Listed below are 8 crystals that contain niobium with their minimum direct gaps, calculated in VASP 6.6.1 at the rSCAN level. Before these calculations, all structures had been relaxed with PBEsol. The column of mean atomic mass is derived from the formula alone.

| crystal | minimum direct gap (eV) | mean atomic mass (u) |
|---|---|---|
| Li2Ta3NbAg2O12 (R3) | 2.34 | 52.87 |
| Nb2O5 (C2/m) | 3.27 | 37.97 |
| Nb2O5 (Pmm2) | 2.51 | 37.97 |
| CaTaNbO6 (F-43m) | 2.24 | 45.55 |
| Li2TaNbO6 (C2) | 4.21 | 38.37 |
| Ta3NbSe16I2 (F222) | 0.29 | 97.87 |
| Sr2NbAlO6 (P4/mmm) | 1.47 | 39.11 |
| NbAlF8 (Amm2) | 4.73 | 27.19 |

The mean atomic mass and the minimum direct gap tend to move in opposite directions: where the mean atomic mass is higher, the minimum direct gap is mostly smaller. The tendency does not hold for Li2Ta3NbAg2O12 compared with Sr2NbAlO6. Although the mean atomic mass of Li2Ta3NbAg2O12 is higher, at 52.87 u against 39.11 u, its minimum direct gap of 2.34 eV is larger than the 1.47 eV of Sr2NbAlO6. Li2TaNbO6 and Sr2NbAlO6 have nearly the same mean atomic mass (38.37 u and 39.11 u) but clearly different minimum direct gaps (4.21 eV and 1.47 eV). Some of these crystals exist only on paper. Calculations like these do not show which of them can be made.